Maximum gap near the Fermi level and maximum atomic spin moment, calculated for point defects in crystals that contain oxygen

Using r2SCAN in the unnamed code, the maximum gap near the Fermi level and maximum atomic spin moment were calculated for 13 point defects in crystals that contain oxygen, and the results are tabulated below. Before the calculations, the structures were relaxed using PBE.

```
crystal	crystal structure	defect	max. gap near the Fermi level (eV)	max. spin moment of an atom (μB)
Mg2SiO4	spinel	Ag-doped, cell of 56 atoms	3.83	0.4
SrFe2P4O14	P-1	Fe-on-P antisite (site 2 of 2), cell of 42 atoms	0.94	4.0
ZrTiPb2O6	Pmm2	Zr-on-Pb antisite, cell of 30 atoms	3.04	0.4
TaAlN2O	Cc	W-doped, cell of 30 atoms	2.26	0.2
Na2CoSnO4	C2/m	Al-doped, cell of 32 atoms	0.45	2.4
Al3GaO6	Cm	Zn-doped, cell of 40 atoms	4.38	0.1
LaYTa2O8	C2	Zr-doped, cell of 48 atoms	4.08	0.3
Ba3HfTi2O9	Pmm2	Ba vacancy (site 2 of 2), cell of 29 atoms	2.30	0.4
NaCo5O3F5	Cm	H interstitial, cell of 29 atoms	0.49	2.5
Zr3HfO8	Pmm2	12.5% F	3.89	0.1
AlGa3O6	Cm	Pb-doped, cell of 30 atoms	1.27	0.2
Sc2Si2O7	C2/m	Sn-doped, cell of 55 atoms	2.54	0.2
ScAlMgO4	R3m	Zn-doped, cell of 28 atoms	4.37	0.2
```

On the whole, the maximum gap near the Fermi level falls as the maximum atomic spin moment rises. Compare Ag-doped Mg2SiO4 with Pb-doped AlGa3O6: the maximum atomic spin moment is 0.4 μB against 0.2 μB, so larger for Ag-doped Mg2SiO4, while the maximum gap near the Fermi level of Ag-doped Mg2SiO4 is larger, 3.83 eV against 1.27 eV. Another exception is the Zr-on-Pb antisite in ZrTiPb2O6. Although it has a larger maximum atomic spin moment than W-doped TaAlN2O (0.4 μB compared with 0.2 μB), its maximum gap near the Fermi level of 3.04 eV is larger than the 2.26 eV found for W-doped TaAlN2O. The largest maximum gap near the Fermi level belongs to Zn-doped Al3GaO6 and the smallest maximum gap near the Fermi level to Al-doped Na2CoSnO4.